Calculated work function and density of states near the Fermi level of films with (001) faces

The table below lists work function and density of states near the Fermi level for 11 films with (001) faces, all calculated at the r2SCAN level with VASP 6.6.1.

| crystal | crystal structure | film | work function (eV) | DOS within 0.2 eV of the Fermi level (states/eV per atom) |
|---|---|---|---|---|
| NiPdSiGe(001) | P2_1 | 16.7 Å | 4.5 | 0.4 |
| CuAg(001) | P4/nmm | 14.3 Å | 4.3 | 0.3 |
| CuAsS(001) | Pnma | 10.7 Å | 5.0 | 0.4 |
| NiSi(001) | P2_13 | 13.4 Å | 4.7 | 0.3 |
| Pd4S(001) | P-42_1c | 5.5 Å | 5.2 | 0.8 |
| CaRu4Sn6(001) | I-42m | 14.7 Å | 4.7 | 0.7 |
| YS(001) | rock salt | 5.5 Å | 2.6 | 0.3 |
| GaP(001) | rock salt | 12.7 Å | 4.9 | 0.6 |
| Zr(001) | fcc | 11.2 Å | 3.8 | 1.7 |
| Mo(001) | bcc | 6.3 Å | 3.8 | 1.3 |
| Sr(001) | bcc | 11.7 Å | 2.5 | 1.6 |

No clear connection between work function and density of states near the Fermi level appears in these results. At 5.2 eV, the work function of Pd4S(001) is the largest in the set, while Sr(001) comes lowest with 2.5 eV.